Table of computed band gaps for crystals of four elements

Below we give the band gaps for 18 crystals of four elements, as calculated with r2SCAN+rVV10 in VASP 6.6.1. A preceding relaxation with rev-vdW-DF2 provides the crystal structures used here. The mean atomic mass does not come from the calculations but follows directly from the formula.

| crystal | mean atomic mass (u) | band gap (eV) |
|---|---|---|
| ZrMnBr2O2 (Pmm2) | 56.3 | 2.22 |
| YbGePCl (R3m) | 78.0 | 1.30 |
| W3MoSe7S (P3m1) | 102.7 | 0.97 |
| HgPbSeS (R3m) | 129.7 | 0.62 |
| Ge3TeSeS (P3m1) | 76.1 | 0.59 |
| Mo2TeSeS2 (P3m1) | 77.1 | 0.48 |
| ZrSn3Se4S4 (P3m1) | 74.3 | 0.47 |
| SnPbTeS (Pmn2_1) | 121.4 | 0.43 |
| AuBiNCl (R3m) | 113.9 | 0.32 |
| Ge2SbAsTe5 (P3m1) | 108.9 | 0.16 |
| Ta2Si3Sn2C3 (R3m) | 72.0 | 0.00 |
| Ba2NbSbO6 (Pmm2) | 58.5 | 0.00 |
| InGeSb3Te7 (P3m1) | 120.5 | 0.00 |
| Al4In2AsN5 (P3m1) | 40.2 | 0.00 |
| Sr2Zr2Te3Se3 (Amm2) | 97.7 | 0.00 |
| PtSiSnC (P3m1) | 88.5 | 0.00 |
| Mo3SnTe6Se2 (Cm) | 110.8 | 0.00 |
| Al2B2AsN3 (P3m1) | 24.1 | 0.00 |

We split the table into the 3 crystals that contain zirconium and the others. Their mean band gap is 0.90 eV and 0.32 eV, respectively. No systematic connection between mean atomic mass and band gap appears in these data.